Computed formation energy and mean nearest-neighbour distance for crystals that contain tungsten

The table lists the formation energy and mean nearest-neighbour distance of 10 crystals that contain tungsten, calculated with PBEsol in Quantum ESPRESSO.

```
crystal    structure  formation energy (eV/atom)  mean nearest-neighbour distance (Å)
AlWN2           P3m1                       −0.72                                1.894
Co3WSi3Ge         R3                       −0.35                                2.322
CrWMoO9         P2/m                       −1.78                                1.843
Ta2Nb2WP5       R-3m                       −0.41                                2.465
WMoO4         P2_1/c                       −1.99                                1.963
WMoSi4        P4/mmm                       −0.53                                2.589
TaRu3W4       P4/mmm                        0.07                                2.704
ReW2Mo          Ama2                        0.02                                2.561
NbWCO           P3m1                       −0.56                                2.022
TiRu6W        P4/mmm                       −0.10                                2.685
```

No crystal in the table exceeds TaRu3W4 in mean nearest-neighbour distance, at 2.704 Å, and none falls below CrWMoO9, at 1.843 Å. Crystals with a higher formation energy tend to have a larger mean nearest-neighbour distance as well. One departure from this trend concerns Co3WSi3Ge and WMoSi4. Although the formation energy of Co3WSi3Ge is higher (−0.35 eV/atom versus −0.53 eV/atom), its mean nearest-neighbour distance is smaller (2.322 Å versus 2.589 Å).